**Gap between filled and empty levels and maximum atomic spin moment across a set of point defects in crystals that contain oxygen**

This section collects the gap between filled and empty levels and maximum atomic spin moment of 11 point defects in crystals that contain oxygen. Every value was obtained from PBE0@PBE calculations carried out in GPAW 26.7.0. All structures entering these calculations had previously been relaxed with r2SCAN.

| crystal | crystal structure | defect | gap between filled and empty levels (eV) | max. spin moment of an atom (μB) |
|---|---|---|---|---|
| NaMgBO3 | C2/c | 16.7% Ge | 2.703 | 0.192 |
| GeO2 | rutile | N-doped, cell of 24 atoms | 3.603 | 0.303 |
| CsClO3 | P2_1/m | 25% Se | 2.952 | 0.145 |
| LuYTa2O8 | C2 | 12.5% F | 2.035 | 0.504 |
| Sr2PdO3 | Immm | N-doped, cell of 30 atoms | 2.270 | 0.217 |
| Al2O3 | R-3c | P-doped, cell of 40 atoms | 2.839 | 0.286 |
| LiNO3 | R-3c | F-doped, cell of 30 atoms | 3.856 | 0.199 |
| ZrHf3O8 | P-42m | Hf vacancy (site 1 of 2), cell of 23 atoms | 2.615 | 0.437 |
| ZrO2 | P4_2/nmc | Zr vacancy, cell of 23 atoms | 2.653 | 0.440 |
| YNbO4 | P2/c | Mo-doped, cell of 24 atoms | 2.547 | 0.756 |
| BPO4 | I-4 | P vacancy, cell of 47 atoms | 2.262 | 0.693 |

At 3.856 eV, the gap between filled and empty levels of F-doped LiNO3 is largest among these crystals, and at 2.035 eV, that of LuYTa2O8 with 12.5% F is smallest. The maximum atomic spin moment and the gap between filled and empty levels broadly move in opposite directions. Where the maximum atomic spin moment is larger, the gap between filled and empty levels is usually smaller. A counterexample is provided by N-doped GeO2, whose maximum atomic spin moment of 0.303 μB is larger than the 0.192 μB of NaMgBO3 with 16.7% Ge, while its gap between filled and empty levels of 3.603 eV is larger than that of NaMgBO3 with 16.7% Ge, which is 2.703 eV. A further exception is found in the Zr vacancy in ZrO2 and N-doped Sr2PdO3. With 0.440 μB, the Zr vacancy in ZrO2 has a larger maximum atomic spin moment than N-doped Sr2PdO3, which has 0.217 μB, but the gap between filled and empty levels of the Zr vacancy in ZrO2, 2.653 eV, is larger than the 2.270 eV of N-doped Sr2PdO3.